This table holds calculated densities of states near the Fermi level for 7 crystals of space group R3 that contain silicon. The method is WC, the program Quantum ESPRESSO. These calculations use structures previously relaxed with PBE. Unlike the other columns, the mean atomic mass comes from the formula alone.

| crystal | mean atomic mass (u) | DOS within 0.2 eV of the Fermi level (states/eV per atom) |
|---|---|---|
| Mn3CoSi4 | 42 | 0.67 |
| Co3PtSi4 | 61 | 0.44 |
| Co3PdSi4 | 49 | 0.43 |
| Ni3PtSi4 | 60 | 0.40 |
| Co3NiSi4 | 43 | 0.40 |
| Ni3RuSi4 | 49 | 0.35 |
| CoNi3Si4 | 43 | 0.31 |

Here the density of states near the Fermi level says little about the mean atomic mass. The series Co3NiSi4 0.40 states/eV per atom, Co3PdSi4 0.43 states/eV per atom, Co3PtSi4 0.44 states/eV per atom replaces one element by the next in its group, and each step raises the density of states near the Fermi level.